For 17 crystals of four elements, the table gives the elastic constant C12 and elastic constant C33 as MACE-MPA-0 calculations in MACE 0.3.16 yield them. Unlike the other columns, the mean atomic mass needs no calculation, since the formula fixes it.

```
crystal,mean atomic mass (u),C12 (GPa),C33 (GPa)
MgCd2GeO4 (P3m1),48,72.00,110.14
PtSi5SnC5 (P3m1),43,98.79,393.37
YSc2In2N5 (R3m),48,98.89,339.80
ErCoAuB2 (I-4m2),89,134.52,281.64
In2NiCu2Au (P3m1),102,94.85,188.30
TiMnCu2S4 (I-42m),45,63.28,83.31
Mn3In2Ru3C2 (P-4m2),72,105.94,247.37
CaLa2CdAg4 (P4/mmm),108,35.14,67.65
MnGe3TeSe3 (P4/mmm),80,19.03,145.20
CaZn5CdFe5 (P3m1),63,50.85,147.29
SrCaTeS (R3m),72,24.51,65.21
GaBAsP (R3m),47,56.79,203.89
BaIn2SbP (P6_3mc),104,24.29,56.49
NaNb2FeO6 (P4/mmm),36,96.07,362.54
Zr3Co3SiGe2 (P-6),69,111.98,250.68
LiYTeO (P3m1),60,67.06,113.21
SrHfSi3O9 (P-6c2),35,61.42,194.79
```

A higher elastic constant C33 usually goes with a higher elastic constant C12, although the trend is not strict. Compare GaBAsP with MgCd2GeO4: the elastic constant C33 of GaBAsP, 203.89 GPa, exceeds that of MgCd2GeO4, 110.14 GPa, yet the elastic constant C12 of GaBAsP, 56.79 GPa, is lower than the 72.00 GPa of MgCd2GeO4. ErCoAuB2 has the highest elastic constant C12 in the table, 134.52 GPa, and MnGe3TeSe3 the lowest, 19.03 GPa. Of the crystals in the table, 3 contain calcium. Their mean elastic constant C12 is 36.83 GPa, against 78.92 GPa for the remainder.